# Calculated electron affinity and band gap of films with (11-20) faces that contain bromine

We ran PBEsol calculations in the unnamed code on 11 films with (11-20) faces that contain bromine and collected their electron affinity and band gap in the table below.

| crystal | crystal structure | film | electron affinity (eV) | band gap (eV) |
|---|---|---|---|---|
| Li2BrCl(11-20) | P3m1 | 16.0 Å | 2.008 | 5.161 |
| Na3I2Br(11-20) | P-6m2 | 4.3 Å | 2.448 | 4.109 |
| RbBrO3(11-20) | R3m | 9.2 Å | 2.505 | 4.168 |
| LiCuBrCl(11-20) | P3m1 | 3.9 Å | 2.633 | 2.523 |
| RbPb2AsBr2(11-20) | P-6m2 | 8.6 Å | 3.311 | 0.711 |
| K2SeBr2O5(11-20) | – | 12 Å, Se at the surface | 3.557 | 2.320 |
| Mg2BrCl3(11-20) | P-6m2 | 10.8 Å | 3.639 | 2.986 |
| Cd2H2BrClO2(11-20) | P3m1 | 3.7 Å | 4.037 | 3.357 |
| Cs2TiBr3Cl3(11-20) | R3m | 3.7 Å | 4.452 | 2.000 |
| AgBr(11-20) | wurtzite | 17.4 Å | 4.756 | 1.310 |
| GaAgBrN(11-20) | R3m | 8.3 Å | 5.460 | 0.765 |

No crystal in the table has an electron affinity above that of GaAgBrN(11-20) (5.460 eV) or below that of Li2BrCl(11-20) (2.008 eV). If you sort by electron affinity, you will see the band gap fall as the electron affinity rises for most of the crystals, though not for every one. Take Cd2H2BrClO2(11-20) (electron affinity 4.037 eV, band gap 3.357 eV) and RbPb2AsBr2(11-20) (electron affinity 3.311 eV, band gap 0.711 eV). The first has the larger electron affinity, but its band gap is larger, which goes against the trend.